I ran PBEsol calculations in the unnamed plane-wave code for 17 crystals of space group Pm-3m that contain nitrogen, and the table gives the resulting transverse speed of sound, lattice parameter a and shear modulus.

| crystal | transverse speed of sound (km/s) | a (Å) | shear modulus (GPa) |
|---|---|---|---|
| Mn4N | 4.521 | 3.685 | 158.5 |
| ScIn3N4 | 3.792 | 4.610 | 108.6 |
| Zr3HfCN3 | 4.420 | 4.569 | 172.2 |
| Mg3GaN | 4.051 | 4.261 | 55.2 |
| HfTa3CN3 | 3.398 | 4.421 | 172.1 |
| Hf3CuN4 | 3.502 | 4.452 | 151.1 |
| Hf3VN4 | 3.765 | 4.434 | 173.5 |
| Y3CuN | 2.722 | 4.686 | 41.2 |
| GaCu3N | 2.088 | 3.916 | 33.1 |
| Zr4C3N | 5.159 | 4.641 | 183.4 |
| ZrHf3N4 | 3.659 | 4.515 | 164.9 |
| Zr3HfN4 | 4.269 | 4.540 | 164.4 |
| CdNi3N | 2.899 | 3.797 | 77.1 |
| HfTi3CN3 | 5.125 | 4.315 | 204.2 |
| GaCd3N | 1.386 | 4.545 | 14.3 |
| Ti4C3N | 6.351 | 4.269 | 207.9 |
| ZrTi3N4 | 5.551 | 4.314 | 185.4 |

The lattice parameter a and the transverse speed of sound vary largely independently of each other in these data. Mn4N shows the smallest lattice parameter a (3.685 Å), and Y3CuN the largest (4.686 Å). Although the lattice parameter a is almost identical for ZrHf3N4 (4.515 Å) and GaCd3N (4.545 Å), the transverse speed of sound differs markedly: 3.659 km/s against 1.386 km/s.